## Calculated outward shift of the neighbours and defect formation energy of point defects in crystals that contain silicon

In this example we computed the outward shift of the neighbours and defect formation energy of 8 point defects in crystals that contain silicon. Every calculation used SevenNet-l3i5 and was run in SevenNet.

| crystal | crystal structure | defect | mean outward shift of neighbours (Å) | defect formation energy (eV) |
|---|---|---|---|---|
| LiSiBO4 | I-4 | B-on-Si antisite, cell of 35 atoms | -0.15 | 3.47 |
| Si2GeN4 | Pm | Si-on-Ge antisite (site 2 of 2), cell of 28 atoms | -0.08 | -2.51 |
| SiGe2 | Imm2 | Si-on-Ge antisite (next to 4 Ge), cell of 30 atoms | -0.05 | 0.08 |
| NbWSi4 | C2/m | W-on-Nb antisite, cell of 36 atoms | -0.02 | 0.65 |
| CoNi4Si10 | Immm | Si vacancy (next to 4 Ni), cell of 29 atoms | 0.01 | 0.61 |
| SiGe | P-3m1 | Ge-on-Si antisite (next to 4 Si), −1.2% biaxial strain in the (0001) plane, cell of 32 atoms | 0.04 | -0.14 |
| Si3Ge5 | P3m1 | Ge-on-Si antisite (site 1 of 3), cell of 32 atoms | 0.05 | -0.03 |
| PdRuSi4 | R-3m | Si vacancy (4-fold site), cell of 23 atoms | 0.05 | 0.81 |

We also compared the outward shift of the neighbours with the defect formation energy, but in this table the two showed no clear relation.

All defects were treated as neutral, and their energies were given for atoms exchanged with the pure elements.